### Crystals of space group P2_1/m: degree of spin polarisation near the Fermi level, density and formation energy

I ran PBEsol calculations in VASP for 6 crystals of space group P2_1/m. The table gives their degree of spin polarisation near the Fermi level, density and formation energy.

```
crystal  degree of spin polarisation (%)  density (g/cm³)  formation energy (eV/atom)
Co2NiIr                             21.6            13.36                      0.0394
FeCo                                65.1             8.75                      0.0181
Co2SiGe                             14.7             7.56                     -0.4464
FeCoB2                              67.1             7.43                     -0.4485
MnFeB2                              52.9             6.94                     -0.5095
CrCdO2                              57.7             5.74                     -1.1303
```

The formation energy of Co2NiIr is the highest here, 0.0394 eV/atom. The formation energy of CrCdO2 is the lowest, -1.1303 eV/atom. Formation energy and density put the crystals in the same order. Not a single one is out of place.